Here we collect the degree of spin polarisation near the Fermi level and density of states near the Fermi level of 8 crystals of space group I4/mmm. The values come from calculations with OFR2, run in VASP. A separate relaxation with r2SCAN gave the crystal structures used here. The mean atomic mass is not a calculated result. It follows from the formula.

\begin{tabular}{lrrr}
\hline
crystal & degree of spin polarisation (\%) & mean atomic mass (u) & DOS within 0.2 eV of the Fermi level (states/eV per atom) \\
\hline
FeCo4Ni4 & 69 & 58.5 & 1.0 \\
Ba2Fe2Se2OF2 & 62 & 66.5 & 0.3 \\
Al3Fe4 & 4 & 43.5 & 0.4 \\
Co5Ni4 & 69 & 58.8 & 1.0 \\
Ba2Fe2H2Se2O & 59 & 62.5 & 0.3 \\
Ni4Ir5 & 5 & 132.9 & 1.4 \\
Sr2VO4 & 85 & 41.5 & 0.3 \\
Ti3Cu4 & 4 & 56.8 & 0.4 \\
\hline
\end{tabular}

Among these crystals, 3 contain oxygen. Their mean degree of spin polarisation near the Fermi level is 69 %. For the rest it is 30 %. There is no clear trend between the density of states near the Fermi level and the degree of spin polarisation near the Fermi level among these crystals.